What follows is a table of 9 crystals that contain aluminium with their mean nearest-neighbour distance and formation energy, each value calculated with MACE-MPA-0 in MACE.

```
crystal     structure  mean nearest-neighbour distance (Å)  formation energy (eV/atom)
AlGa               Cm                               2.8704                      0.0201
AlIn5Ni3         P3m1                               2.6195                     −0.1532
Th2Al          I4/mcm                               3.0932                     −0.2330
Al4CuRu          R-3m                               2.5188                     −0.2803
GaAlAs2          Ima2                               2.4763                     −0.4210
Hf4AlCdC2       P-6m2                               2.4686                     −0.6768
GaAlN2          F-43m                               1.9181                     −0.9881
Mg2ScAl3O8       R-3m                               1.9594                     −3.1647
Zr2Al2O7         C2/m                               1.8230                     −3.1683
```

The formation energy follows the mean nearest-neighbour distance fairly well, in the sense that crystals whose mean nearest-neighbour distance is larger mostly have a higher formation energy too. Not every pair fits, though. Th2Al has a mean nearest-neighbour distance of 3.0932 Å and AlGa one of 2.8704 Å, so Th2Al is the one with the larger mean nearest-neighbour distance, and still its formation energy of −0.2330 eV/atom is lower than the 0.0201 eV/atom of AlGa. Th2Al comes out with the largest mean nearest-neighbour distance in the table (3.0932 Å), and Zr2Al2O7 with the smallest mean nearest-neighbour distance (1.8230 Å).